**Transverse speed of sound, Young's modulus, formation energy and volume per atom in crystals of space group Pmm2 that contain arsenic**

The table lists transverse speed of sound, Young's modulus, formation energy and volume per atom for 20 crystals of space group Pmm2 that contain arsenic. All values were calculated with PET-OMAD-S in UPET.

| crystal | transverse speed of sound (km/s) | Young's modulus (GPa) | formation energy (eV/atom) | volume per atom (Å³) |
|---|---|---|---|---|
| Nb2AsP | 3.369 | 215.39 | -0.9132 | 16.40 |
| Al4As3P | 3.310 | 94.94 | -0.4626 | 22.24 |
| HfNb2MoAs4 | 3.128 | 224.84 | -0.6971 | 17.24 |
| Al3InAs3P | 2.902 | 86.48 | -0.3866 | 23.44 |
| Al4SbAs2N | 2.779 | 83.25 | -0.3337 | 20.07 |
| AlGaSbAs | 2.610 | 81.38 | -0.2175 | 25.75 |
| Al2In2As3P | 2.555 | 76.80 | -0.3177 | 24.70 |
| GaInAsP | 2.528 | 82.47 | -0.2540 | 24.00 |
| In3BAs2P2 | 2.526 | 86.27 | -0.0112 | 22.49 |
| AlGa2InSbAs3 | 2.371 | 74.09 | -0.2419 | 25.36 |
| AlTlAsP | 2.230 | 73.04 | -0.1225 | 24.82 |
| In4As3P | 2.220 | 68.82 | -0.1968 | 27.51 |
| Ga2In2SbAs3 | 2.181 | 67.91 | -0.1887 | 26.83 |
| Al2In2Sb3As | 2.179 | 61.24 | -0.1275 | 30.04 |
| In7BAs8 | 2.114 | 65.71 | -0.0714 | 26.13 |
| GaInSbAs | 2.099 | 63.47 | -0.1421 | 28.36 |
| In6Sb3AsP2 | 2.006 | 57.26 | -0.1067 | 30.23 |
| Ca3SbAs | 1.939 | 30.01 | -0.9132 | 35.14 |
| In3AgSbAsSe2 | 1.725 | 45.72 | -0.2303 | 29.30 |
| SrCaAsI | 0.994 | 8.95 | -1.1597 | 43.18 |

Of all the crystals here, HfNb2MoAs4 has the highest Young's modulus. Its value is 224.84 GPa. The lowest Young's modulus is that of SrCaAsI, 8.95 GPa. Look at Young's modulus and transverse speed of sound side by side. A higher Young's modulus usually comes with a higher transverse speed of sound. In3BAs2P2 goes against this. Its Young's modulus is higher than that of AlGaSbAs, 86.27 GPa against 81.38 GPa. Yet its transverse speed of sound is lower: 2.526 km/s against 2.610 km/s.